# Band gap and formation energy calculated for crystals that contain germanium

Here the band gap and formation energy of 9 crystals that contain germanium are shown. Each value was calculated in the unnamed code, with r2SCAN+rVV10 as the method.

```
crystal     structure  band gap (eV)  formation energy (eV/atom)
GeBi3SbSe7       P3m1            0.5                     -0.3523
NiRuSiGe           Pm            0.0                     -0.4279
TiGe2O6          C222            4.8                     -2.2136
Si5GeC4           R3m            0.0                     -0.0498
Co4SiGe3           Cm            0.0                     -0.1549
Li2WGeO6         P4/m            2.3                     -2.1094
NbNiGe         P6_3mc            0.0                     -0.4561
GeSO           P4/nmm            0.0                     -0.4199
CaGeO3            R-3            4.7                     -2.5204
```

For Si5GeC4, the formation energy is highest in the table, at -0.0498 eV/atom. For CaGeO3, it is lowest, at -2.5204 eV/atom. When the crystals are compared in pairs, the one with the higher formation energy usually has the smaller band gap. An exception to this tendency is formed by GeBi3SbSe7 and NbNiGe. The formation energy of GeBi3SbSe7 is higher (-0.3523 eV/atom against -0.4561 eV/atom), yet its band gap (0.5 eV) is larger than that of NbNiGe (0.0 eV).